**Results for crystals of space group Fm-3m that contain oxygen: density, lattice parameter a, formation energy and minimum direct gap**

The table below lists the density, lattice parameter a, formation energy and minimum direct gap of 7 crystals of space group Fm-3m that contain oxygen, as they were calculated with PBE in SIESTA.

| crystal | density (g/cm³) | a (Å) | formation energy (eV/atom) | minimum direct gap (eV) |
|---|---|---|---|---|
| Ba2ScTaO6 | 6.921 | 8.304 | −3.31 | 2.982 |
| Sr2ZrSnO6 | 5.567 | 8.311 | −2.77 | 3.713 |
| K2NbSbO6 | 4.887 | 8.085 | −2.01 | 1.515 |
| Ba2ScNbO6 | 5.908 | 8.299 | −3.23 | 2.608 |
| RbLiTa2O6 | 7.067 | 8.027 | −2.64 | 2.053 |
| BaSrHf2O6 | 7.702 | 8.362 | −3.46 | 3.573 |
| Ba2TaBiO6 | 7.659 | 8.705 | −2.59 | 2.767 |

As a tendency, the lattice parameter a increased along with the minimum direct gap across the table. One exception was Sr2ZrSnO6: its minimum direct gap was larger than that of Ba2TaBiO6 (3.713 eV against 2.767 eV), yet its lattice parameter a, 8.311 Å, was smaller than the 8.705 Å of Ba2TaBiO6. The values of the minimum direct gap spanned the range between K2NbSbO6, with 1.515 eV, and Sr2ZrSnO6, with 3.713 eV. PBE usually gives volumes slightly larger than measured, and so densities slightly too low.